Calculations with r2SCAN in VASP supply the maximum gap near the Fermi level, maximum atomic spin moment, outward shift of the neighbours and maximum shift of a host atom of the 7 point defects in crystals that contain aluminium gathered in the following table.

| crystal | crystal structure | defect | max. gap near the Fermi level (eV) | max. spin moment of an atom (μB) | mean outward shift of neighbours (Å) | max. shift of a host atom (Å) |
|---|---|---|---|---|---|---|
| LuAl3O6 | R3 | Lu vacancy, cell of 39 atoms | 5.07 | 0.571 | 0.100 | 0.21 |
| AlN | zinc blende | N vacancy, cell of 31 atoms | 3.02 | 0.027 | 0.006 | 0.01 |
| AlAgO2 | R-3m | Ag vacancy, cell of 27 atoms | 2.02 | 0.096 | 0.039 | 0.05 |
| AlGaB2N4 | Amm2 | N vacancy (next to 2 Al and 2 B), cell of 31 atoms | 1.73 | 0.172 | 0.030 | 0.24 |
| Sc3AlN4 | P-43m | N vacancy, cell of 31 atoms | 0.72 | 0.096 | 0.031 | 0.11 |
| Al3GaInP5 | R3m | P vacancy (site 2 of 5), cell of 29 atoms | 0.53 | 0.075 | -0.165 | 0.35 |
| Al4In2P5N | Cm | P-on-Al antisite (site 3 of 4), cell of 24 atoms | 0.29 | 0.004 | -0.046 | 0.13 |

- A larger outward shift of the neighbours is, for the most part, accompanied by a larger maximum atomic spin moment.
- For the Ag vacancy in AlAgO2, the outward shift of the neighbours of 0.039 Å exceeds the 0.030 Å of the N vacancy in AlGaB2N4, yet its maximum atomic spin moment is smaller, 0.096 μB against 0.172 μB, contrary to the trend.
- The outward shift of the neighbours ranges from -0.165 Å for the P vacancy in Al3GaInP5 to 0.100 Å for the Lu vacancy in LuAl3O6.